Below: band gap and effective hole mass for 12 crystals of space group C2, as calculated with PBE in VASP. The mean atomic mass was added from the formula and did not come from the calculations.

```json
[
  {"crystal": "K2Hg3Ge2Te8", "band gap (eV)": 0.70, "hole mass (mₑ)": 0.800, "mean atomic mass (u)": 123},
  {"crystal": "Hg4GeSnSe8", "band gap (eV)": 0.32, "hole mass (mₑ)": 0.143, "mean atomic mass (u)": 116},
  {"crystal": "AlInHgTe2Se2", "band gap (eV)": 0.80, "hole mass (mₑ)": 0.231, "mean atomic mass (u)": 108},
  {"crystal": "BaSrAg4O4", "band gap (eV)": 1.58, "hole mass (mₑ)": 0.763, "mean atomic mass (u)": 72},
  {"crystal": "Zr3Hf3Ti2O16", "band gap (eV)": 3.34, "hole mass (mₑ)": 3.362, "mean atomic mass (u)": 48},
  {"crystal": "MgZn3Cd2O6", "band gap (eV)": 0.55, "hole mass (mₑ)": 0.399, "mean atomic mass (u)": 45},
  {"crystal": "ScAlIn2N4", "band gap (eV)": 1.49, "hole mass (mₑ)": 0.747, "mean atomic mass (u)": 45},
  {"crystal": "K6TaNbS16", "band gap (eV)": 0.68, "hole mass (mₑ)": 1.756, "mean atomic mass (u)": 43},
  {"crystal": "Zn2GeO3", "band gap (eV)": 1.98, "hole mass (mₑ)": 1.814, "mean atomic mass (u)": 42},
  {"crystal": "Zr6SiGeO16", "band gap (eV)": 4.00, "hole mass (mₑ)": 2.142, "mean atomic mass (u)": 38},
  {"crystal": "V2ZnO6", "band gap (eV)": 2.44, "hole mass (mₑ)": 2.197, "mean atomic mass (u)": 29},
  {"crystal": "Na2AlInSi4O12", "band gap (eV)": 4.21, "hole mass (mₑ)": 2.721, "mean atomic mass (u)": 25}
]
```

The band gap was largest for Na2AlInSi4O12 (4.21 eV) and smallest for Hg4GeSnSe8 (0.32 eV). A larger effective hole mass tended to go with a larger band gap in this table.

One case ran the other way: K6TaNbS16, with the larger effective hole mass (1.756 mₑ against 0.747 mₑ for ScAlIn2N4), had a band gap of 0.68 eV, smaller than the 1.49 eV of ScAlIn2N4. The mean band gap was 2.59 eV among the 7 crystals that contain oxygen and 0.80 eV among the rest.

PBE usually underestimates band gaps compared with measurement.